Crystals that contain germanium: calculated density of states near the Fermi level, density and band gap

For each of 7 crystals that contain germanium, we calculated the density of states near the Fermi level, density and band gap with PBEsol, using Quantum ESPRESSO.

| crystal | structure | DOS within 0.2 eV of the Fermi level (states/eV per atom) | density (g/cm³) | band gap (eV) |
|---|---|---|---|---|
| La2PtGeO6 | R-3 | 0.45 | 8.46 | 0.000 |
| CoGe | CsCl type | 0.79 | 9.17 | 0.000 |
| Ni3WSi3Ge | Pm | 0.41 | 8.34 | 0.000 |
| CoNiSi2Ge2 | R3m | 0.20 | 6.44 | 0.000 |
| GeSnPCl | R3m | 0.09 | 4.73 | 0.000 |
| IrRuGe | P6_3/mmc | 0.67 | 14.56 | 0.000 |
| HfCuGe | I4/mmm | 0.28 | 11.19 | 0.000 |

IrRuGe has the highest density in the set, at 14.56 g/cm³, while the lowest density belongs to GeSnPCl, at 4.73 g/cm³. In this set, a higher density generally comes with a higher density of states near the Fermi level, although the relation is not strict. The rule does not hold for every pair. Although HfCuGe has the higher density (11.19 g/cm³, compared with 8.46 g/cm³ for La2PtGeO6), its density of states near the Fermi level of 0.28 states/eV per atom is lower than the 0.45 states/eV per atom of La2PtGeO6.